**Films with (0001) faces that contain oxygen, calculated ionisation energy, electron affinity and minimum direct gap**

The table below lists the ionisation energy, electron affinity and minimum direct gap of 7 films with (0001) faces that contain oxygen, calculated at the r2SCAN+rVV10 level with VASP. The geometries used here are those obtained from an earlier relaxation with PBE.

```
crystal       crystal structure    film  ionisation energy (eV)  electron affinity (eV)  minimum direct gap (eV)
In2O3(0001)                R-3c   7.4 Å                     6.9                   4.889                     2.00
SnO2(0001)               P3_221  10.6 Å                     7.8                   5.708                     2.13
GeO2(0001)               P3_121   7.7 Å                     8.7                   5.633                     3.07
SiO2(0001)               P3_221   5.5 Å                     8.7                   4.784                     3.97
La2O3(0001)               P-3m1  18.6 Å                     5.8                   1.491                     4.39
MgSiO3(0001)                R-3   9.1 Å                     5.5                   0.796                     4.85
Al2O3(0001)                R-3c  13.1 Å                     6.9                   1.398                     5.48
```

Al2O3(0001) shows the largest minimum direct gap in the table, at 5.48 eV, whilst In2O3(0001) shows the smallest, at 2.00 eV. A larger minimum direct gap tends to go with a smaller electron affinity, although not in every case. SnO2(0001) and In2O3(0001) are an exception: the minimum direct gap of SnO2(0001) is larger (2.13 eV against 2.00 eV), but its electron affinity of 5.708 eV is larger than that of In2O3(0001) (4.889 eV).